## Crystals of two elements: formation energy, volume per atom and density

This file holds formation energy, volume per atom and density for 8 crystals of two elements. The values come from PBEsol calculations run in GPAW.

```
crystal           formation energy (eV/atom)  volume per atom (Å³)  density (g/cm³)
CaS (rock salt)                        -2.21                 22.44             2.67
Ga2Se3 (P6_122)                        -0.54                 24.72             5.06
Ti3Ga (P6_3/mmc)                       -0.35                 15.76             5.62
In3Cu (P6_3/mmc)                        0.15                 21.66             7.82
Ta5P6 (P6_3/mcm)                       -0.62                 16.35            10.07
NbW (R-3m)                              0.43                 16.95            13.56
AgPt (WC type)                         -0.03                 15.68            16.04
NiPt (WC type)                          0.01                 13.09            16.10
```

- Sorting by density roughly reverses the order by volume per atom. Crystals with a higher density mostly have a smaller volume per atom.
- One exception is NbW. It has a higher density than Ti3Ga (13.56 g/cm³ against 5.62 g/cm³), but its volume per atom is larger (16.95 Å³ against 15.76 Å³).
- The density of NbW is higher than that of Ti3Ga, even with a larger volume per atom. This comes from its heavier atoms. They weigh 138.37 u on average, compared with 53.33 u for Ti3Ga.
- The volume per atom is largest for Ga2Se3 and smallest for NiPt. The values are 24.72 Å³ and 13.09 Å³.